## Band gap and volume per atom for a set of crystals of space group P-3m1 that contain selenium

The band gap and volume per atom of 7 crystals of space group P-3m1 that contain selenium were calculated with rev-vdW-DF2 in CP2K 2026.2, and the results are collected in the following table.

| crystal | band gap (eV) | volume per atom (Å³) |
|---|---|---|
| Al2Ge2Se5 | 0.00 | 22.39 |
| PtSn2Se6 | 0.00 | 24.89 |
| ZrHf2Se6 | 0.30 | 25.39 |
| WSn3Se8 | 0.00 | 25.56 |
| Ca2Bi2Se5 | 0.75 | 28.33 |
| Sr2Bi2Se5 | 0.58 | 30.35 |
| Ba2Bi2Se5 | 0.45 | 32.77 |

A larger band gap is, for most entries, accompanied by a larger volume per atom. The trend does not hold for Ca2Bi2Se5 and Ba2Bi2Se5. Although the band gap of Ca2Bi2Se5, 0.75 eV, is larger than that of Ba2Bi2Se5, 0.45 eV, the volume per atom of Ca2Bi2Se5 (28.33 Å³) is smaller than that of Ba2Bi2Se5 (32.77 Å³). Separating the 3 crystals that contain bismuth from the others gives mean band gaps of 0.59 eV and 0.07 eV, respectively.